Computed work function, energy above the bulk and mean nearest-neighbour distance of selected sheets that contain tellurium

Listed here are 9 sheets that contain tellurium together with their work function, energy above the bulk and mean nearest-neighbour distance, each obtained from a PBE+D3(BJ) calculation in VASP.

```
crystal,form,work function (eV),energy above the bulk (J/m²),mean nearest-neighbour distance (Å)
FeTe,single layer,4.2,0.6,2.5462
Pt3Te2,2 layers,3.7,0.8,2.6449
IrTe2,3 layers,4.9,1.1,2.6567
HfTeS,single layer,4.9,0.4,2.6640
W4Te7Se,single layer,4.3,0.6,2.7218
ZrTiTe4,single layer,4.8,0.6,2.8030
HfTe2,5 layers,4.7,0.6,2.8718
In3Te4,single layer,4.9,0.4,2.9373
LaCeTeI2,2 layers,3.8,0.3,3.1662
```

The mean nearest-neighbour distance ranges from 2.5462 Å for FeTe to 3.1662 Å for LaCeTeI2. Where the mean nearest-neighbour distance is larger, the energy above the bulk is mostly lower. For HfTe2 (mean nearest-neighbour distance 2.8718 Å, energy above the bulk 0.6 J/m²) and HfTeS (mean nearest-neighbour distance 2.6640 Å, energy above the bulk 0.4 J/m²), the tendency fails: the larger mean nearest-neighbour distance belongs to HfTe2, yet its energy above the bulk is higher.